# Films that contain zinc: mean nearest-neighbour distance and surface energy

Calculations with rigid-ion Morse in LAMMPS gave the mean nearest-neighbour distance and surface energy of 14 films that contain zinc, which are listed here.

\begin{tabular}{lrrrr}
\hline
crystal & crystal structure & film & mean nearest-neighbour distance (Å) & surface energy (J/m²) \\
\hline
ZnGeO3(100) & Pnma & 7.6 Å & 1.85 & 1.70 \\
ZnO(110) & zinc blende & 6.5 Å & 1.91 & 1.29 \\
MgZnO2(11-20) & R3m & 6.5 Å & 1.92 & 1.28 \\
TiZnO3(0001) & R-3 & 14.1 Å & 1.92 & 0.98 \\
MgZn5O6(10-10) & P31m & 9.9 Å & 1.94 & 1.28 \\
MgZn2O3(100) & C2 & 14.5 Å & 1.95 & 1.29 \\
ZnSnO3(100) & C2/m & 19.0 Å & 1.96 & 1.03 \\
Mg3Zn2O5(100) & C2/m & 8.6 Å & 1.98 & 2.78 \\
Mg3ZnO4(11-20) & R-3m & 7.6 Å & 2.05 & 2.00 \\
MgZn4O5(110) & I4/mmm & 6.4 Å & 2.08 & 1.03 \\
Mg2ZnO3(010) & Immm & 4.2 Å & 2.10 & 1.06 \\
Mg4ZnO5(110) & I4/mmm & 8.5 Å & 2.10 & 1.08 \\
Mg5ZnO6(100) & C2/m & 12.7 Å & 2.11 & 1.10 \\
CaZnO2(11-20) & R-3m & 4.8 Å & 2.16 & 1.41 \\
\hline
\end{tabular}

Of the crystals listed, CaZnO2(11-20) has the largest mean nearest-neighbour distance (2.16 Å) and ZnGeO3(100) the smallest mean nearest-neighbour distance (1.85 Å). The mean nearest-neighbour distance varies without clear dependence on the surface energy in this table.